**Computed mean nearest-neighbour distance, surface energy, minimum direct gap and electron affinity of films with (100) faces**

VASP calculations at the PBEsol level provide the mean nearest-neighbour distance, surface energy, minimum direct gap and electron affinity listed here for 10 films with (100) faces.

```
crystal          crystal structure    film  mean nearest-neighbour distance (Å)  surface energy (J/m²)  minimum direct gap (eV)  electron affinity (eV)
Cd5SeS4(100)                  Imm2   8.3 Å                                2.486                   0.40                    1.602                     4.3
Hg5TeSe4(100)                I-4m2   4.4 Å                                2.602                   0.16                    0.982                     4.2
Hg5Te4S(100)                  Imm2   4.5 Å                                2.645                   0.14                    1.304                     3.8
Ba2ZrS4(100)                I4/mmm   4.9 Å                                2.632                   0.40                    1.784                     3.1
Al2GaP3(100)                 I-4m2   7.7 Å                                2.334                   0.95                    1.696                     4.4
Pb5TeSe4(100)                 C2/m  18.9 Å                                2.945                   0.45                    0.478                     4.0
ScInO3(100)                   C2/m  17.2 Å                                2.049                   0.99                    2.193                     4.1
Ga3In2As4P(100)              I-4m2   4.1 Å                                2.430                   0.53                    1.207                     3.9
Al4BSb5(100)                  Imm2   4.2 Å                                2.463                   0.54                    1.256                     3.9
Zn2HgTe2Se(100)               Imm2   6.4 Å                                2.548                   0.29                    1.227                     4.0
```

Crystals with a larger mean nearest-neighbour distance mostly have a lower surface energy. Against the tendency, Pb5TeSe4(100) has a larger mean nearest-neighbour distance than Hg5TeSe4(100) (2.945 Å against 2.602 Å) and still a surface energy that is higher, 0.45 J/m² against 0.16 J/m². Averaged over the 3 crystals that contain mercury, the surface energy is 0.20 J/m². For the rest it is 0.61 J/m².